## Calculated maximum atomic spin moments for crystals that contain vanadium

Here are 13 crystals that contain vanadium with their maximum atomic spin moments. The values were calculated with PBE, using VASP 6.6.1. Only the mean atomic mass is not a calculated value here. It is taken from the formula of each crystal.

| crystal | structure | mean atomic mass (u) | max. spin moment of an atom (μB) |
|---|---|---|---|
| V6Be15Ni8 | Fm-3m | 31 | 0.00 |
| NbVO4 | I-4m2 | 35 | 1.71 |
| VZnAl4 | P6_322 | 37 | 1.34 |
| LaGdV2O6 | P4/mmm | 49 | 6.57 |
| V6AlIn | Pm-3 | 56 | 0.31 |
| YV2Fe5Co5 | Imm2 | 59 | 2.01 |
| Hf3VO8 | P-4m2 | 60 | 1.06 |
| V2CoNiGe2 | P-4m2 | 61 | 0.49 |
| Y3VCo8 | R3m | 66 | 1.33 |
| Nb2VGe2 | P4/mbm | 76 | 0.35 |
| Ti2V2Al7Pt4 | I4/mmm | 78 | 1.65 |
| VAg3 | Cu3Au type | 94 | 2.65 |
| V4AlTe8 | F-43m | 96 | 1.74 |

LaGdV2O6 has the largest maximum atomic spin moment in the table, at 6.57 μB. The smallest maximum atomic spin moment belongs to V6Be15Ni8, at 0.00 μB. The maximum atomic spin moment does not follow the mean atomic mass in any obvious way in this set. Averaged over the 3 crystals that contain oxygen, the maximum atomic spin moment is 3.11 μB. For the remaining crystals the mean is 1.19 μB.